# Net spin moments per atom of crystals that contain palladium

The table below lists the net spin moments per atom of 11 crystals that contain palladium, which I calculated with LDA in FLEUR MaX-R8.1. The geometries come from an earlier relaxation with PBEsol. Mean atomic mass is fixed by the formula, so it is not a result of these calculations.

```
crystal     structure  net moment per atom (μB)  mean atomic mass (u)
MnPd2            Pnma                      0.00                 89.26
Mn2PdPt          Pmmm                      0.00                102.84
NiPd             P4mm                      0.47                 82.56
Ni3Pd           P-3m1                      0.54                 70.62
FePd6Pt        P4/mmm                      0.59                111.18
Cr2Pd5Pt       I4/mmm                      0.62                103.90
CrPd3      Cu3Au type                      0.62                 92.81
Cr2Pd3Pt3        Fmmm                      0.63                126.06
CoPd             P3m1                      1.03                 82.68
FeNiPd2          P2/m                      1.07                 81.84
Fe3Pd      Cu3Au type                      1.93                 68.49
```

CrPd3 and Cr2Pd3Pt3 differ little in net spin moment per atom (0.62 μB versus 0.63 μB) and clearly in mean atomic mass (92.81 u versus 126.06 u). I see no clear relation between net spin moment per atom and mean atomic mass in this table. I split the table into the 3 crystals that contain iron and the remainder. The mean net spin moment per atom is 1.20 μB in the first group and 0.49 μB in the second.